# Results for crystals of space group P-1: minimum direct gap, mean nearest-neighbour distance and formation energy

The table that follows gives calculated values of minimum direct gap, mean nearest-neighbour distance and formation energy for 10 crystals of space group P-1. All calculations were run in VASP with PBEsol.

\begin{tabular}{lrrr}
\hline
crystal & minimum direct gap (eV) & mean nearest-neighbour distance (Å) & formation energy (eV/atom) \\
\hline
La3CI5 & 0.3 & 2.771 & -1.5002 \\
AlCuPt2F12 & 0.7 & 1.891 & -1.8608 \\
Tl2SiSe3 & 1.6 & 2.544 & -0.4263 \\
V2GaInO8 & 1.9 & 1.820 & -2.1229 \\
K4TeO5 & 2.0 & 2.218 & -1.5327 \\
TiGeSn2O8 & 2.1 & 1.939 & -2.0855 \\
Si2GeSnO8 & 2.5 & 1.810 & -2.2298 \\
Ca2MgSb2H4O10 & 2.8 & 1.635 & -1.8682 \\
KLi4NbO5 & 4.0 & 1.985 & -2.3095 \\
Li4SiO4 & 5.1 & 1.786 & -2.4457 \\
\hline
\end{tabular}

No crystal in the table exceeds Li4SiO4 in minimum direct gap (5.1 eV), and none falls below La3CI5 (0.3 eV). Broadly speaking, formation energy and minimum direct gap move in opposite directions: the crystals whose formation energy is higher mostly show a smaller minimum direct gap. A comparison of Ca2MgSb2H4O10 with V2GaInO8 runs the other way. With -1.8682 eV/atom against -2.1229 eV/atom, the formation energy of Ca2MgSb2H4O10 is higher, while its minimum direct gap, 2.8 eV against 1.9 eV, is larger.